The table covers 9 sheets that contain tin. For each one it lists the ionisation energy, band gap and electron affinity, as calculated in GPAW with HSE06@PBE. The crystal structures were relaxed beforehand with a different method, r2SCAN+D3(BJ).

<table>
<tr><th>crystal</th><th>form</th><th>ionisation energy (eV)</th><th>band gap (eV)</th><th>electron affinity (eV)</th></tr>
<tr><td>SnH4N2F2</td><td>2 layers</td><td>6.8</td><td>4.8</td><td>2.002</td></tr>
<tr><td>SnO</td><td>2 layers</td><td>5.8</td><td>2.9</td><td>2.909</td></tr>
<tr><td>Pt2SnSe4S2</td><td>single layer</td><td>6.5</td><td>2.3</td><td>4.110</td></tr>
<tr><td>GeSnS4</td><td>3 layers</td><td>6.5</td><td>2.2</td><td>4.364</td></tr>
<tr><td>PtSnSe2S2</td><td>3 layers</td><td>6.2</td><td>1.6</td><td>4.622</td></tr>
<tr><td>PtSnS4</td><td>2 layers</td><td>6.6</td><td>1.8</td><td>4.798</td></tr>
<tr><td>SnSe2</td><td>2 layers</td><td>6.4</td><td>1.3</td><td>5.101</td></tr>
<tr><td>GeSn3Se8</td><td>2 layers</td><td>6.3</td><td>1.0</td><td>5.328</td></tr>
<tr><td>HfSn3S8</td><td>2 layers</td><td>7.4</td><td>1.8</td><td>5.550</td></tr>
</table>

Here electron affinity and band gap tend to go in opposite directions: where the electron affinity is larger, the band gap is mostly smaller. The tendency does not hold everywhere. Take HfSn3S8 and SnSe2: HfSn3S8 has the larger electron affinity, 5.550 eV against 5.101 eV, but its band gap of 1.8 eV is larger than the 1.3 eV of SnSe2. The band gap runs from 1.0 eV for GeSn3Se8 up to 4.8 eV for SnH4N2F2.